For 6 crystals that contain beryllium, the band gap, density and volume per atom were calculated with PBE+D3(BJ) using ABINIT, and the results are collected in the following table. The mean atomic mass given in the table is not a calculated result but follows directly from the chemical formula. It is well established that PBE+D3(BJ) usually gives band gaps smaller than those measured.

| crystal | band gap (eV) | density (g/cm³) | mean atomic mass (u) | volume per atom (Å³) |
|---|---|---|---|---|
| BeTe (wurtzite) | 2.152 | 5.211 | 68.31 | 21.77 |
| BeSe (wurtzite) | 3.173 | 4.377 | 43.99 | 16.69 |
| BeO (wurtzite) | 7.719 | 3.038 | 12.51 | 6.84 |
| BeBrCl (Pbam) | 5.663 | 2.793 | 41.46 | 24.64 |
| BeCl2 (CdI2 type) | 5.806 | 2.549 | 26.64 | 17.35 |
| BeS (wurtzite) | 3.566 | 2.440 | 20.54 | 13.98 |

At 7.719 eV, the band gap of BeO is largest among these crystals, and at 2.152 eV, that of BeTe is smallest. In these crystals, a higher mean atomic mass generally goes along with a smaller band gap. The trend does not hold for every pair. For BeBrCl the mean atomic mass is 41.46 u, higher than the 20.54 u of BeS, but the band gap of BeBrCl is 5.663 eV, which is larger than the 3.566 eV found for BeS. For BeO 7.719 eV, BeS 3.566 eV, BeSe 3.173 eV, BeTe 2.152 eV, each step down the group of the varying element lowers the band gap.